## A comparison of substitution energy and distance to the site's neighbours across point defects in crystals that contain selenium

Listed below are 14 point defects in crystals that contain selenium, each with its substitution energy and distance to the site's neighbours, all calculated with PET-OMat-S+D3(BJ) as implemented in UPET.

| crystal | crystal structure | defect | substitution energy (eV) | mean distance to neighbours (Å) |
|---|---|---|---|---|
| MgZn3SeS3 | R3m | Cu-doped, cell of 32 atoms | 1.6 | 2.3124 |
| Ga8Se5S3 | P3m1 | Si-doped, cell of 48 atoms | 1.1 | 2.3755 |
| Mg2Zn2HgSe5 | I-4m2 | P-doped, cell of 50 atoms | 2.4 | 2.4212 |
| Li2AlInSe4 | I-4 | Ga-doped, cell of 32 atoms | 0.7 | 2.4245 |
| Cd4Te3Se | P3m1 | P-doped, cell of 32 atoms | 1.1 | 2.4926 |
| MgSe | zinc blende | Pt-doped, cell of 54 atoms | 4.3 | 2.5228 |
| WTeSe | P6_3mc | V-doped, −1.5% biaxial strain in the (0001) plane, cell of 24 atoms | -0.7 | 2.5789 |
| PtSnSe2S2 | P3m1 | Te-doped, cell of 24 atoms | 0.2 | 2.6584 |
| HfSn4Se3S7 | Cm | As-doped, cell of 30 atoms | 1.4 | 2.7117 |
| Sn3Se4S2 | P3m1 | Sb-doped, cell of 36 atoms | 0.7 | 2.7460 |
| WMo3Se8 | Pmm2 | Bi-doped, cell of 24 atoms | 4.8 | 2.7988 |
| In2SeS | – | Te-doped, sheet, cell of 36 atoms | 0.6 | 2.8172 |
| SnSeS | P3m1 | Sb-doped, −1.2% biaxial strain in the (0001) plane, cell of 27 atoms | 1.7 | 2.8957 |
| ZrHf2Se6 | C2/m | Bi-doped, cell of 54 atoms | 2.8 | 3.0192 |

Bi-doped WMo3Se8 stands at the upper end of the range, with a substitution energy of 4.8 eV, and V-doped WTeSe at the lower end, with -0.7 eV. Within this set of crystals, the substitution energy does not appear to depend on the distance to the site's neighbours in any systematic way. A similar distance to the site's neighbours does not guarantee a similar substitution energy: Bi-doped WMo3Se8 and Te-doped In2SeS, at 2.7988 Å and 2.8172 Å, have a substitution energy of 4.8 eV and 0.6 eV respectively. A mean substitution energy of 2.8 eV is found for the 3 crystals that contain magnesium, as against 1.3 eV for the rest of the table. These defects are neutral. In each case the energy is for atoms exchanged with the pure elements.